Crystals of space group Imma that contain copper and their formation energy and volume per atom

This table covers 8 crystals of space group Imma that contain copper. It gives their formation energy and volume per atom, calculated with PBE. The program was VASP.

```
crystal   formation energy (eV/atom)  volume per atom (Å³)
InCuAu                        -0.059                 18.13
Mn5CuAu4                       0.059                 15.89
CoCu4Au5                       0.035                 14.98
AlCu                          -0.110                 13.76
MnAl5Cu4                      -0.167                 13.46
GaInCuO4                      -1.261                 12.02
MnFeCuO4                      -1.253                 10.28
NiCu2O4                       -0.639                 10.17
```

In most cases a higher formation energy goes with a larger volume per atom. This is a tendency, not a law. An exception: NiCu2O4 has a higher formation energy than GaInCuO4 (-0.639 eV/atom against -1.261 eV/atom). Its volume per atom is smaller all the same (10.17 Å³ against 12.02 Å³). Crystals that contain oxygen: 3 entries, mean formation energy -1.051 eV/atom. All others: mean formation energy -0.048 eV/atom. Mn5CuAu4 has the highest formation energy in the table, 0.059 eV/atom. GaInCuO4 has the lowest formation energy, -1.261 eV/atom.